Distance to the site's neighbours and change in volume per atom were calculated for 13 point defects in crystals that contain phosphorus with SevenNet-l3i5 in SevenNet 0.13.0 and are collected below.

| crystal | crystal structure | defect | mean distance to neighbours (Å) | change in volume (%) |
|---|---|---|---|---|
| CsBa2PI2 | P-6m2 | Te-doped, cell of 24 atoms | 3.64 | −1.224 |
| InP | wurtzite | Cd-doped, cell of 36 atoms | 2.58 | 0.022 |
| AlB3As2P2 | R3m | Se-doped, cell of 32 atoms | 2.17 | 0.091 |
| Al4AsP3 | R3m | Ge-doped, cell of 32 atoms | 2.41 | 0.148 |
| Al2Ga4As5P | P3m1 | Ti-doped, cell of 36 atoms | 2.49 | 0.338 |
| ZrZnP | P-62m | S-doped, cell of 27 atoms | 2.77 | 0.451 |
| AlGaPN | Pmm2 | 12.5% Ge | 1.96 | 0.698 |
| AlGaIn3P5 | R3m | Sb-doped, cell of 40 atoms | 2.65 | 1.419 |
| GaAlP2 | P3m1 | Sn-doped, cell of 36 atoms | 2.63 | 2.126 |
| BP | wurtzite | Te-doped, cell of 36 atoms | 2.17 | 2.193 |
| GaInAsP | Cm | 25% Te | 2.74 | 3.568 |
| Ga3In2P5 | Cm | 16.7% Pb | 2.67 | 4.112 |
| SiP2 | Pa-3 | Sb-doped, cell of 24 atoms | 2.65 | 4.113 |

Checked distance to the site's neighbours against change in volume per atom: no clear connection in these data.